**Surface energy and mean nearest-neighbour distance computed for films that contain selenium**

This table contains calculated values of surface energy and mean nearest-neighbour distance for 16 films that contain selenium. The calculations used Stillinger-Weber and were carried out in LAMMPS.

```
crystal            crystal structure    film  surface energy (J/m²)  mean nearest-neighbour distance (Å)
Zn2SeS(010)                       Cm   9.7 Å                   1.05                                2.382
Cd2HgTe2Se(11-20)               P3m1   9.0 Å                   0.55                                2.710
HgSe(110)                zinc blende  17.4 Å                   0.53                                2.634
Zn4CdSe5(100)                  I-4m2   8.1 Å                   0.90                                2.470
ZnHgTeSe(11-20)                  R3m   8.6 Å                   0.63                                2.550
Hg6Te5Se(010)                     Cm   6.8 Å                   0.43                                2.732
Hg2TeSe(11-20)                   R3m  11.2 Å                   0.45                                2.675
Zn3Hg2Se5(100)                  Imm2   8.2 Å                   0.75                                2.494
ZnCdHg4Se6(010)                   Cm   6.4 Å                   0.54                                2.558
Cd2SeS(100)                   Pmn2_1   8.4 Å                   0.84                                2.550
Cd3Te2Se(010)                   Imm2   6.9 Å                   0.61                                2.689
Zn4Te2SeS(010)                    Cm  10.4 Å                   0.83                                2.462
ZnCdSeS(11-20)                   R3m  10.0 Å                   0.85                                2.441
Zn2CdSe3(11-20)                 P3m1   8.3 Å                   0.86                                2.477
ZnCd2Se3(100)                  I-4m2   8.5 Å                   0.82                                2.537
Cd5Se2S3(010)                     Cm   8.4 Å                   0.85                                2.544
```

Of all entries, Zn2SeS(010) has the highest surface energy, 1.05 J/m², and Hg6Te5Se(010) the lowest, 0.43 J/m². Mean nearest-neighbour distance and surface energy tend to move in opposite directions in this table. Cd2SeS(100) and Zn3Hg2Se5(100) deviate from this tendency. Cd2SeS(100) has the larger mean nearest-neighbour distance of the two (2.550 Å against 2.494 Å), yet its surface energy is higher than that of Zn3Hg2Se5(100) (0.84 J/m² against 0.75 J/m²). Another exception occurs for Cd5Se2S3(010) relative to Zn4Te2SeS(010). Mean nearest-neighbour distance: 2.544 Å for Cd5Se2S3(010), 2.462 Å for Zn4Te2SeS(010), so the mean nearest-neighbour distance of Cd5Se2S3(010) is larger. Surface energy: 0.85 J/m² for Cd5Se2S3(010), 0.83 J/m² for Zn4Te2SeS(010), so the surface energy of Cd5Se2S3(010) is higher.